Here are 10 crystals of four elements together with their minimum direct gaps. These values are calculated, not measured: the method is HSEsol, and the program is VASP. Before these calculations, the crystal structures had been relaxed with r2SCAN. Unlike the other columns, the mean atomic mass was not calculated with the method above but worked out from the formula.

```
crystal            minimum direct gap (eV)  mean atomic mass (u)
SrBiIO2 (Cmcm)                        4.15                  91.1
ScAl2InSe6 (Cm)                       1.86                  68.8
Ba2TiPbO6 (Amm2)                      2.32                  62.6
HfTiSn2S8 (C2/m)                      0.87                  60.0
LaAl2BiO6 (P-3m1)                     3.68                  49.8
MgZn2SeS2 (P3m1)                      2.70                  49.7
Rb2KScF6 (Fm-3m)                      8.58                  36.9
YScAlN3 (Pm)                          1.57                  33.8
YSc3AlN5 (Cm)                         2.25                  32.1
ScAlBN3 (P3m1)                        4.01                  20.8
```

There is no obvious tendency linking mean atomic mass and minimum direct gap among these crystals.